Computed maximum zone-centre phonon frequency without LO shift and minimum direct gap for crystals of three elements

We computed the maximum zone-centre phonon frequency without LO shift and minimum direct gap of 8 crystals of three elements at the PBEsol level in VASP 6.6.1, and the table gathers the values.

| crystal | structure | max. phonon at Γ, no LO shift (cm⁻¹) | minimum direct gap (eV) |
|---|---|---|---|
| NaPN2 | I-42d | 1085.10 | 4.783 |
| Sr2AsI | R-3m | 151.87 | 1.466 |
| Mg5ZnS6 | Cmmm | 311.49 | 1.604 |
| Sc2InN3 | I4/mmm | 571.47 | 0.460 |
| LuH3O3 | P6_3 | 3605.26 | 3.781 |
| SrTiO3 | Imma | 819.65 | 1.915 |
| KInS2 | I-42d | 338.01 | 1.915 |
| KZnSb | P-6m2 | 211.07 | 0.616 |

At the top end of the minimum direct gap values sits NaPN2 with 4.783 eV. At the bottom end is Sc2InN3 with 0.460 eV. As a rule, though not a strict one, the maximum zone-centre phonon frequency without LO shift increases along with the minimum direct gap. One exception is given by Sr2AsI and Sc2InN3: the minimum direct gap is larger for Sr2AsI (1.466 eV) than for Sc2InN3 (0.460 eV), while the maximum zone-centre phonon frequency without LO shift is lower for Sr2AsI (151.87 cm⁻¹) than for Sc2InN3 (571.47 cm⁻¹).